Computed formation energy, mean nearest-neighbour distance and band gap of crystals that contain yttrium

What you see in the table are the formation energy, mean nearest-neighbour distance and band gap of 14 crystals that contain yttrium, calculated with PBE using CP2K 2026.2.

```
crystal,formation energy (eV/atom),mean nearest-neighbour distance (Å),band gap (eV)
YScAl2Ga4N8 (I-4m2),-0.89,1.9692,1.68
YCuAs2 (P4/nmm),-0.83,2.6952,0.00
LaYPt4Si4 (P4mm),-1.08,2.6036,0.00
YAlInSb3 (I4mm),-0.29,2.9352,0.00
YGaInP3 (C2/m),-0.45,2.6870,0.00
YScIn2N4 (Pmm2),-0.76,2.3229,1.21
Y3InN4 (Pm-3m),-1.25,2.4394,0.00
YRh5 (P6/mmm),-0.30,2.6945,0.00
YV2BiO8 (I-4),-2.46,1.8553,2.42
LiY3TeSeS3 (P-6),-1.47,2.5376,1.49
LaYZr2O7 (Imma),-3.48,2.1544,3.45
Y4TeSeO4 (Cmmm),-3.01,2.4695,1.59
YGa2Pd (Cmmm),-0.75,2.6704,0.00
Cs2YTa2O8 (P4/mmm),-2.52,2.2845,0.00
```

Of all the crystals here, YAlInSb3 has the largest mean nearest-neighbour distance, at 2.9352 Å, and YV2BiO8 has the smallest, at 1.8553 Å. As a rough pattern, crystals with a larger mean nearest-neighbour distance tend to have a smaller band gap, though not every pair follows it. Not every pair fits. For LiY3TeSeS3 the mean nearest-neighbour distance is 2.5376 Å and for Cs2YTa2O8 it is 2.2845 Å, so LiY3TeSeS3 is ahead there. Its band gap, however, is larger: 1.49 eV for LiY3TeSeS3, 0.00 eV for Cs2YTa2O8.